The table lists elastic constant C12, density of states near the Fermi level, elastic constant C33 and density for 9 crystals that contain arsenic. All values were calculated with PBE in CP2K 2026.2.

| crystal | structure | C12 (GPa) | DOS within 0.2 eV of the Fermi level (states/eV per atom) | C33 (GPa) | density (g/cm³) |
|---|---|---|---|---|---|
| LiPbAs | P4_2/mmc | 21.60 | 0.209 | 38.15 | 5.55 |
| HgAsSe2 | R-3m | 44.80 | 0.483 | 65.06 | 7.52 |
| Al4AsPS3 | P-6m2 | 70.44 | 0.168 | 100.63 | 2.90 |
| In4AsP2N | R3m | 43.04 | 0.087 | 122.25 | 5.12 |
| In2BAs3 | P3m1 | 44.55 | 0.069 | 138.91 | 5.26 |
| Al2AsP | R-3m | 57.19 | 0.319 | 151.00 | 3.79 |
| Al2AsN | P3m1 | 73.16 | 0.111 | 202.97 | 3.62 |
| WAs | I4_1md | 177.38 | 0.652 | 246.85 | 13.00 |
| NbAs | WC type | 90.57 | 0.226 | 322.14 | 7.78 |

Elastic constant C33 ranges from 38.15 GPa for LiPbAs to 322.14 GPa for NbAs. A higher elastic constant C33 mostly goes with a higher elastic constant C12 in this table. In4AsP2N goes against this: its elastic constant C33 is higher than that of HgAsSe2 (122.25 GPa against 65.06 GPa), yet its elastic constant C12 is lower (43.04 GPa against 44.80 GPa).